## Table of density of states near the Fermi level and net spin moment per atom for films with (100) faces that contain nickel

The table lists 7 films with (100) faces that contain nickel. For each, it gives the density of states near the Fermi level and net spin moment per atom. All values were calculated with PBEsol in VASP 6.6.1.

```
crystal          crystal structure                     film  DOS within 0.2 eV of the Fermi level (states/eV per atom)  net moment per atom (μB)
NiCu(100)                        –   8 Å, Cu at the surface                                                        1.2                     0.131
VNi4Si2Ge(100)                   –    9 Å, V at the surface                                                        0.7                     0.249
InNi3Pd(100)                     –   7 Å, In at the surface                                                        1.4                     0.332
HfFe2Ni2W(100)                   –   8 Å, Fe at the surface                                                        1.0                     0.596
Co4NiPd2(100)                    –  10 Å, Ni at the surface                                                        1.2                     1.202
Fe2Co3NiIr(100)                  –  10 Å, Ir at the surface                                                        1.1                     1.557
FeNi(100)                     C2/m                    8.1 Å                                                        1.0                     1.657
```

Compare the density of states near the Fermi level with the net spin moment per atom. No clear pattern appears. Group the crystals by whether they contain iron. The 3 that do average 1.270 μB in net spin moment per atom. The others average 0.478 μB. The top value of the net spin moment per atom belongs to FeNi(100): 1.657 μB. The bottom value belongs to NiCu(100): 0.131 μB.